Calculated values of the volume per atom and formation energy follow for 9 crystals of space group R3m. The method is rVV10, and the program is the unnamed code. Mean atomic masses are obtained from the formulas, independently of any calculation.

```
crystal,volume per atom (Å³),formation energy (eV/atom),mean atomic mass (u)
HgSnTeSe,28.9,-0.202,131
TiHgSnTe4,31.1,-0.248,125
GeBiSbSe4,27.8,-0.287,103
GeSnTeSe2,27.6,-0.211,95
ZnIn2P2I2,31.0,-0.271,87
Ga2TeSe,28.5,-0.422,87
InBiS3,24.9,-0.568,84
Ge2BiSbS5,24.6,-0.376,71
Ge4Se3S,24.1,-0.309,70
```

The highest formation energy belongs to HgSnTeSe (−0.202 eV/atom), the lowest formation energy to InBiS3 (−0.568 eV/atom). In most cases, a crystal whose mean atomic mass is higher also has a higher formation energy. Compare Ga2TeSe with Ge4Se3S: the mean atomic mass is 87 u and 70 u, so Ga2TeSe has the higher mean atomic mass. The formation energy of Ga2TeSe (−0.422 eV/atom) is nevertheless lower than that of Ge4Se3S (−0.309 eV/atom). The 3 crystals that contain tin have a mean formation energy of −0.220 eV/atom. The others have a mean of −0.372 eV/atom.